Calculated lattice parameter a, lattice thermal conductivity at 300 K and band gap across crystals of space group P-43m

We run VASP with r2SCAN on 10 crystals of space group P-43m and report their calculated lattice parameter a, lattice thermal conductivity at 300 K and band gap in the table.

| crystal | a (Å) | lattice thermal conductivity at 300 K (W/(m K)) | band gap (eV) |
|---|---|---|---|
| Ga4AsN3 | 4.81 | 34 | 0.00 |
| Ga4AsP3 | 5.50 | 51 | 1.57 |
| Ga4As3P | 5.61 | 39 | 1.25 |
| Ga4SbP3 | 5.62 | 35 | 0.73 |
| Ga4BiP3 | 5.67 | 20 | 0.30 |
| Ga3InAs4 | 5.78 | 24 | 0.54 |
| Mg3ZnSe4 | 5.87 | 16 | 2.81 |
| Mg3CdSe4 | 5.99 | 9 | 2.61 |
| In4SbP3 | 6.07 | 20 | 0.34 |
| MgCd3Se4 | 6.09 | 6 | 1.56 |

Where the lattice thermal conductivity at 300 K is higher, the lattice parameter a is usually smaller. One exception involves Ga4As3P and Ga4AsN3. The lattice thermal conductivity at 300 K of Ga4As3P is higher (39 W/(m K) against 34 W/(m K)), but its lattice parameter a is larger (5.61 Å against 4.81 Å).